Table of density and degree of spin polarisation near the Fermi level for crystals of space group P-6m2

The table below lists 8 crystals of space group P-6m2 with their density and degree of spin polarisation near the Fermi level, all calculated with PBE+D3(BJ) in GPAW 26.7.0. One limit to keep in mind: calculations of this kind do not show whether a crystal can be made, and some of these exist only on paper.

```
crystal,density (g/cm³),degree of spin polarisation (%)
VSbP2Cl2,3.886,4.3
ZrVS4,3.936,51.6
VPSe4,5.523,17.9
VBiAs2Cl2,6.316,55.8
VTeSe,6.702,29.7
VSbTe4,7.132,27.0
MoSbF,7.231,48.5
ReWTe2Se2,9.800,7.0
```

Looking at the density, ReWTe2Se2 comes out on top with 9.800 g/cm³, and VSbP2Cl2 comes last with 3.886 g/cm³. The density and the degree of spin polarisation near the Fermi level appear unrelated in this table, at least in any clear way. VSbTe4 and MoSbF have nearly the same density (7.132 g/cm³ and 7.231 g/cm³), but clearly different degrees of spin polarisation near the Fermi level: 27.0 % for VSbTe4 and 48.5 % for MoSbF.